Point defects in crystals that contain bismuth: change in volume per atom and distance to the site's neighbours

This memo reports change in volume per atom and distance to the site's neighbours for 13 point defects in crystals that contain bismuth. All values come from PBE+D3(BJ) calculations in GPAW 26.7.0.

```
crystal     crystal structure                      defect  change in volume (%)  mean distance to neighbours (Å)
BiSe                    P-3m1                     16.7% S                  -1.5                           2.9792
Bi2Te2Se                 P2/m                       25% I                   2.6                           3.3651
BiSBr                    Pnma                      25% Pb                   0.1                           2.8802
BiF5                     I4/m  Hf-doped, cell of 24 atoms                   0.4                           2.0391
BiTeCl                 P6_3mc  Se-doped, cell of 24 atoms                  -0.7                           2.9488
Ga2BiSbTe6                 P1   I-doped, cell of 30 atoms                  -3.5                           3.3351
In2BiF                 P4/nmm                    12.5% Se                  -1.0                           2.8990
Bi4Se3                   R-3m   S-doped, cell of 28 atoms                  -0.6                           2.7861
Bi4Te3S3                  R3m  Se-doped, cell of 30 atoms                   0.6                           3.0427
BiAsTe2Se                 R3m                       25% P                  -2.6                           2.8253
CuBiSCl2                 Cmcm                    16.7% Br                   3.2                           2.6583
BiSb3Te5Se                R3m   P-doped, cell of 30 atoms                  -2.3                           2.6440
MnBi2Te4                 R-3m   I-doped, cell of 28 atoms                   0.2                           3.0035
```

Across the table, the change in volume per atom and the distance to the site's neighbours vary without a clear connection. CuBiSCl2 with 16.7% Br has the largest change in volume per atom in the table, at 3.2 %, and I-doped Ga2BiSbTe6 the smallest, at -3.5 %. The 3 crystals that contain sulfur have a mean change in volume per atom of 1.3 %, the others -0.9 %.